Shear modulus, bulk modulus and elastic constant C33 for a set of crystals of three elements

For 18 crystals of three elements, we calculated the shear modulus, bulk modulus and elastic constant C33 with PET-OMat-S+D3(BJ), using UPET 0.3.1. The results are collected in the table.

| crystal | shear modulus (GPa) | bulk modulus (GPa) | C33 (GPa) |
|---|---|---|---|
| Mg2BrCl3 (P3m1) | 14 | 26.50 | 30.6 |
| GaInSe2 (P-3m1) | 15 | 29.61 | 41.3 |
| VSnS4 (P3m1) | 20 | 36.34 | 38.6 |
| ZrHf3Se8 (P-3m1) | 29 | 40.37 | 52.2 |
| Cd5Te4Se (I-4) | 12 | 41.53 | 50.6 |
| ZnAl2Se4 (I-4) | 28 | 44.20 | 70.7 |
| Zn2HgTe3 (P3m1) | 17 | 44.30 | 82.1 |
| InAlSb2 (P-4m2) | 22 | 45.49 | 62.6 |
| CdPbAs2 (I-42d) | 13 | 46.56 | 58.0 |
| Ca3Se2S (P-6m2) | 33 | 54.64 | 117.5 |
| LuVS4 (I4_1/amd) | 23 | 66.76 | 126.8 |
| MgSiP2 (I-42d) | 32 | 76.50 | 76.3 |
| Al3As2P (P6_3mc) | 41 | 77.82 | 158.5 |
| Sc2AlN3 (R3) | 62 | 151.34 | 143.0 |
| NbGaC2 (P6_3mc) | 50 | 155.15 | 247.1 |
| Si3PbC4 (P3m1) | 124 | 169.75 | 425.5 |
| ZnSiN2 (R3m) | 92 | 174.79 | 365.9 |
| AlBN2 (P3m1) | 142 | 250.83 | 639.9 |

If you compare the bulk modulus and the elastic constant C33 column, you will see that a higher bulk modulus mostly goes with a higher elastic constant C33. One exception is CdPbAs2, whose bulk modulus of 46.56 GPa is higher than the 44.20 GPa of ZnAl2Se4, whilst its elastic constant C33, 58.0 GPa, is lower than 70.7 GPa.